## Density and formation energy of crystals of space group Cmcm, calculated values

The following table holds 16 crystals of space group Cmcm together with their density and formation energy, all calculated by me with SevenNet-0 in SevenNet.

| crystal | density (g/cm³) | formation energy (eV/atom) |
|---|---|---|
| LaAu | 9.9 | −0.8298 |
| CoCu2Sn | 9.1 | 0.0474 |
| SrPbO3 | 7.5 | −1.7646 |
| MgHf2O5 | 7.1 | −3.3600 |
| BiPO4 | 6.1 | −1.9999 |
| CsAuO | 6.1 | −0.8629 |
| BaZnO2 | 6.0 | −2.0424 |
| CdAl2O4 | 5.6 | −2.3864 |
| CaRhO3 | 5.5 | −1.7173 |
| BaSrZrO4 | 5.4 | −3.0787 |
| TiCrB3 | 5.1 | −0.6837 |
| Ca4BiSbO | 4.5 | −1.5879 |
| CdSO4 | 4.5 | −1.3923 |
| YSi | 4.5 | −0.8638 |
| CsCu2Cl3 | 3.7 | −1.0358 |
| Li2ZnGe | 3.7 | −0.3025 |

Sorting the crystals by density does not bring their formation energy into any recognisable order.